Using VASP with PBEsol, we computed the Young's modulus and elastic constant C12 of 9 crystals with the fcc structure. The table gives the values.

| crystal | Young's modulus (GPa) | C12 (GPa) |
|---|---|---|
| Cs | 2.2 | 2 |
| In | 12.4 | 44 |
| Yb | 26.1 | 15 |
| Pr | 47.3 | 19 |
| Gd | 49.2 | 27 |
| Sc | 65.1 | 44 |
| Lu | 71.9 | 33 |
| Cu | 157.7 | 146 |
| Rh | 445.5 | 209 |

At the top of the range for elastic constant C12 was Rh with 209 GPa. At the bottom was Cs with 2 GPa. Crystals with a higher Young's modulus mostly had a higher elastic constant C12 as well, though not in every case. Gd and In went against the tendency. The Young's modulus was higher for Gd (49.2 GPa) than for In (12.4 GPa), while the elastic constant C12 of Gd (27 GPa) was lower than that of In (44 GPa).